This table covers 13 crystals with the antifluorite structure. It shows density of states near the Fermi level, lattice parameter a and Fermi velocity. These were computed with HSE06, using the unnamed code.

```
crystal  DOS within 0.2 eV of the Fermi level (states/eV per atom)  a (Å)  mean Fermi velocity (×10⁵ m/s)
In2Ag                                                        0.321  6.659                          14.591
In2Au                                                        0.306  6.588                          13.657
In2Pd                                                        0.328  6.402                          13.574
Cd2Pt                                                        0.262  6.410                          12.693
Zn2Sn                                                        0.210  6.412                          12.347
Zn2Ge                                                        0.156  6.023                          10.613
In2Rh                                                        0.424  6.318                          10.548
Zn2Si                                                        0.167  5.908                          10.467
Sn2C                                                         0.195  6.293                           9.548
Cd2Si                                                        0.163  6.442                           9.367
Al2Co                                                        0.494  5.590                           7.435
Hg2C                                                         0.227  5.982                           6.016
Cu2O                                                         0.614  5.122                           1.108
```

In this table, lattice parameter a and density of states near the Fermi level show no clear relation.